### Results for crystals that contain rhodium: net spin moments per atom

The net spin moments per atom shown here for 9 crystals that contain rhodium come from SCAN calculations run in VASP. The structures used here come from an earlier relaxation with PBE. No calculation is needed for the mean atomic mass, since the formula fixes it.

```
crystal    structure  net moment per atom (μB)  mean atomic mass (u)
MnRhBiAs        P3m1                      1.07                   110
Pt2RhIrO8       Immm                      0.10                    68
Fe5CuRh4        P4/m                      2.02                    75
Co2PtRh         R-3m                      1.23                   104
Fe5NiRh4        P4/m                      2.11                    75
Fe5Rh4Ir        P4/m                      2.20                    88
NdRh2As2      P4/nmm                      0.69                   100
Fe5CoRh4        P4/m                      2.21                    75
MnRh       CsCl type                      0.00                    79
```

Among these, Fe5CoRh4 has the largest net spin moment per atom (2.21 μB) and MnRh has the smallest net spin moment per atom (0.00 μB). Sorting by net spin moment per atom doesn't bring the mean atomic mass into any clear order here. The 4 crystals that contain iron have a mean net spin moment per atom of 2.13 μB, the others one of 0.62 μB.